Calculations with revPBE, carried out in SIESTA, give the elastic constant C12, effective electron mass, longitudinal speed of sound and minimum direct gap of the 6 crystals that contain oxygen listed below.

| crystal | structure | C12 (GPa) | electron mass (mₑ) | longitudinal speed of sound (km/s) | minimum direct gap (eV) |
|---|---|---|---|---|---|
| SnCO4 | I-4 | 16 | 0.68 | 4.13 | 3.1 |
| LiBiO3 | R-3 | 63 | 0.35 | 3.56 | 0.9 |
| BaZrO3 | cubic perovskite | 72 | 0.51 | 6.60 | 3.4 |
| SnSiO4 | F-43m | 90 | 0.45 | 6.83 | 2.3 |
| ScGaO3 | R32 | 137 | 0.41 | 7.52 | 3.5 |
| SnSiO3 | cubic perovskite | 166 | 0.29 | 7.63 | 2.3 |

Among these crystals, the highest elastic constant C12 belongs to SnSiO3 (166 GPa) and the lowest elastic constant C12 to SnCO4 (16 GPa). On the whole, a higher elastic constant C12 goes with a higher longitudinal speed of sound in this table. LiBiO3 and SnCO4 run against this tendency: the elastic constant C12 of LiBiO3 is higher (63 GPa against 16 GPa), yet its longitudinal speed of sound is lower (3.56 km/s against 4.13 km/s).